### Band gap and effective electron mass of crystals of four elements

Calculations with TPSS in VASP 6.6.1 give the band gap and effective electron mass of the 6 crystals of four elements shown in the table. The crystal structures were relaxed beforehand with HSE06.

<table>
<tr><th>crystal</th><th>structure</th><th>band gap (eV)</th><th>electron mass (mₑ)</th></tr>
<tr><td>MgSiSbAs</td><td>I2_12_12_1</td><td>0.756</td><td>0.2</td></tr>
<tr><td>ZnCdSi2As4</td><td>I-4</td><td>1.007</td><td>0.1</td></tr>
<tr><td>AlGaCu2O4</td><td>P2/m</td><td>1.481</td><td>0.6</td></tr>
<tr><td>BaSrPb2O6</td><td>Imm2</td><td>0.488</td><td>0.4</td></tr>
<tr><td>AlGaCu2O4</td><td>P2/c</td><td>1.484</td><td>0.6</td></tr>
<tr><td>MgSiSbAs</td><td>P-4</td><td>1.007</td><td>0.5</td></tr>
</table>

Split the table into the 3 crystals that contain oxygen and the rest. The mean effective electron mass is 0.5 mₑ for the first group and 0.3 mₑ for the second. In general, the larger the band gap, the larger the effective electron mass, although the trend is not strict. An exception: ZnCdSi2As4 has a larger band gap than BaSrPb2O6 (1.007 eV and 0.488 eV), but the effective electron mass of ZnCdSi2As4, 0.1 mₑ, is smaller than that of BaSrPb2O6, 0.4 mₑ.